In this section I turn to 8 crystals of space group R3 that contain oxygen. Their minimum direct gap, lattice parameter c and shear modulus, as listed below, come from calculations with PBEsol that I carried out in GPAW 26.7.0.

| crystal | minimum direct gap (eV) | c (Å) | shear modulus (GPa) |
|---|---|---|---|
| TiCd2SnO6 | 2.3 | 14.8270 | 46.90 |
| Zn2SiSnO6 | 2.5 | 13.6784 | 49.50 |
| ScIn3O6 | 2.2 | 14.4749 | 67.17 |
| HfZn2SnO6 | 2.7 | 14.1863 | 78.59 |
| MgZnGe2O6 | 3.0 | 13.8398 | 82.83 |
| Mg2HfSnO6 | 3.5 | 14.1426 | 92.77 |
| Mg2SiGeO6 | 4.7 | 13.6712 | 110.68 |
| ScAl3O6 | 5.2 | 13.2588 | 119.95 |

Of the crystals in the table, ScAl3O6 has the highest shear modulus, 119.95 GPa, and TiCd2SnO6 the lowest, 46.90 GPa. By and large, shear modulus and minimum direct gap move in the same direction in this table. I note an exception in ScIn3O6 and TiCd2SnO6. Although ScIn3O6 has a higher shear modulus (67.17 GPa) than TiCd2SnO6 (46.90 GPa), its minimum direct gap of 2.2 eV is smaller than the 2.3 eV found for TiCd2SnO6. I have separated the 4 crystals that contain tin from the rest. Their mean shear modulus is 66.94 GPa, against 95.16 GPa for the others.